The following table gives the calculated density, mean nearest-neighbour distance and minimum direct gap for each of 10 crystals that contain rhenium. All values were obtained with PBE+D3(BJ) in VASP.

```
crystal      structure  density (g/cm³)  mean nearest-neighbour distance (Å)  minimum direct gap (eV)
ReCl4             P2/c             4.53                                2.338                      0.3
NbReMo2S8         Imm2             5.77                                2.399                      1.5
TaReMo2S8         Imm2             6.45                                2.400                      1.5
VReTeS3         Pmn2_1             6.99                                2.400                      0.7
TaReMo2S8         Pmm2             6.45                                2.400                      1.4
TaReS4              Pm             7.79                                2.401                      1.4
ReSeS              P-1             8.66                                2.414                      1.2
Ta2Re2Se3S5         Pm             8.42                                2.435                      1.2
Re3Se4Cl           P-1             8.66                                2.483                      1.1
Re3Te2Se2Br        P-1             8.79                                2.572                      0.8
```

In this table, the minimum direct gap and the density show no clear relation to each other. The 7 crystals that contain sulfur have a mean minimum direct gap of 1.3 eV, the others one of 0.7 eV.